### Band gap and effective hole mass across crystals that contain scandium

The table below lists band gap and effective hole mass for 9 crystals that contain scandium. All values were calculated with MS2 in VASP. I took structures that had already been relaxed with r2SCAN.

| crystal | band gap (eV) | hole mass (mₑ) |
|---|---|---|
| Sc5Al2N7 (C2/m) | 0.7 | 0.408 |
| YSc4N5 (I4/m) | 0.3 | 0.363 |
| YScAlN3 (C2/m) | 0.6 | 0.416 |
| ScSbO3 (R-3) | 2.8 | 2.067 |
| YScGaN3 (C2/m) | 0.9 | 0.451 |
| ScTaO4 (P2_1/c) | 2.8 | 2.619 |
| ScAlO3 (R3c) | 5.2 | 1.089 |
| Ca2ScNbO6 (P4/mmm) | 1.5 | 1.371 |
| YScBN3 (C2/m) | 0.6 | 1.226 |

ScTaO4 comes out with the largest effective hole mass, 2.619 mₑ. At the other end is YSc4N5, with 0.363 mₑ. Crystals with a larger band gap mostly have a larger effective hole mass as well. It is a tendency, not a strict rule.

YScGaN3 and YScBN3 go against this. YScGaN3 has the larger band gap, 0.9 eV against 0.6 eV. Yet its effective hole mass is smaller, 0.451 mₑ against 1.226 mₑ. Split the table by whether the crystals contain oxygen. The 4 that do average 1.787 mₑ in effective hole mass, the others 0.573 mₑ. Only one element changes along YScBN3 1.226 mₑ, YScAlN3 0.416 mₑ, YScGaN3 0.451 mₑ, going down a group. The effective hole mass doesn't rise or fall all the way.